The table lists 17 crystals of space group R3. For each, it gives the density, transverse speed of sound and elastic constant C33. All values were calculated with MACE-MPA-0 in MACE 0.3.16.

```
crystal         density (g/cm³)  transverse speed of sound (km/s)  C33 (GPa)
VAl3O6                    4.110                             5.185     354.26
NaLiGeTeO6                4.336                             2.635      38.94
Si3Ge3N8                  4.580                             5.080     428.46
MgZr2ZnO6                 5.059                             3.631     200.17
Ti2GaCuO6                 5.112                             3.443     248.56
LiTiSnSbO6                5.293                             2.661     164.74
ScGa5N6                   5.502                             3.913     286.66
Mn2NiSnO6                 5.753                             3.489     239.06
Li4TaNb2BiO12             5.810                             3.295     198.69
Mg2Zn2GeSn3O12            5.828                             3.239     222.73
AlInSn2O6                 6.186                             2.760     181.92
ScIn3O6                   6.233                             3.224     210.20
TiCd2SnO6                 6.268                             2.504     167.38
HfMn2SnO6                 6.627                             3.194     215.21
Ni4Si3Ge                  6.976                             2.813     230.14
GaFeBi2O6                 8.262                             2.301     134.29
Lu4Y2O9                   8.647                             2.458     197.18
```

Among these crystals, Lu4Y2O9 has the highest density. VAl3O6 has the lowest one. A higher density mostly goes with a lower transverse speed of sound. The link is not strict. Li4TaNb2BiO12 and NaLiGeTeO6 break this trend. Li4TaNb2BiO12 has the higher density of the two, 5.810 g/cm³ against 4.336 g/cm³. Yet its transverse speed of sound is higher: 3.295 km/s against 2.635 km/s.